### Minimum direct gaps across crystals of space group P6_3mc

This page collects 7 crystals of space group P6_3mc together with their minimum direct gaps, which we calculated with PBE+D3(BJ) using SIESTA. The mean atomic mass is included for reference and is fixed by the formula, not by any calculation.

```
crystal	mean atomic mass (u)	minimum direct gap (eV)
SnS2	60.9	1.31
GaInSe2	85.6	0.44
SnSe2	92.2	0.64
ZnHgS2	82.5	0.64
ZnS	48.7	2.41
BiTeCl	124.0	1.22
SiSnC2	42.7	2.41
```

Crystals with a higher mean atomic mass mostly have a smaller minimum direct gap, although the trend is not strict. BiTeCl and GaInSe2 break the pattern: BiTeCl has the higher mean atomic mass of the two (124.0 u versus 85.6 u), and still its minimum direct gap (1.22 eV) is larger than that of GaInSe2 (0.44 eV).